## Worked example: density, formation energy, mean nearest-neighbour distance and band gap of crystals that contain strontium

The following table collects the density, formation energy, mean nearest-neighbour distance and band gap for 17 crystals that contain strontium. Every entry comes from a calculation with PBEsol in VASP 6.6.1.

```
crystal      structure  density (g/cm³)  formation energy (eV/atom)  mean nearest-neighbour distance (Å)  band gap (eV)
SrSc2TiO6       P4/mmm             4.30                       -2.63                                 2.12           0.23
Sr2ScTaO6        Fm-3m             6.26                       -3.29                                 2.16           3.12
Sr3Zr3Sn2C2      P-4m2             5.83                       -0.21                                 2.56           0.00
SrLaBi            Imm2             6.88                       -0.68                                 3.37           0.00
SrSi2             Pnma             3.23                       -0.36                                 2.67           0.46
SrCaSn2Se6      P4/mmm             4.87                       -0.63                                 2.82           0.00
Sr2CaWO6          Pmmn             5.76                       -2.84                                 2.07           2.81
BaSr2Pb3O9      P4/mmm             7.78                       -1.73                                 2.29           0.00
BaSrGa4Te8          C2             5.53                       -0.73                                 2.76           0.15
Sr2ZrPbO6         P4mm             6.41                       -2.54                                 2.19           0.94
Sr2ZrPbO6        Fm-3m             6.50                       -2.55                                 2.24           2.67
SrAsNO2         P4/mmm             6.06                       -1.24                                 2.07           0.00
Sr2TaAlO6         C2/m             6.76                       -3.20                                 2.08           3.59
Sr2ScTaO6       P4/mmm             6.25                       -3.24                                 2.13           1.32
SrCaW2O8           I-4             6.31                       -2.70                                 1.91           4.15
BaSrMo2O6       P4/mmm             6.72                       -2.53                                 2.15           0.00
Sr2NbSnO6         I4/m             5.87                       -2.60                                 2.13           0.00
```

Reading down the mean nearest-neighbour distance column, SrLaBi has the largest value at 3.37 Å, and SrCaW2O8 has the smallest at 1.91 Å. Comparing the columns, crystals with a higher formation energy mostly have a larger mean nearest-neighbour distance as well. Compare SrAsNO2 and Sr2ScTaO6 (Fm-3m). SrAsNO2 has the higher formation energy, -1.24 eV/atom against -3.29 eV/atom. But its mean nearest-neighbour distance, 2.07 Å, is smaller than the 2.16 Å of Sr2ScTaO6 (Fm-3m).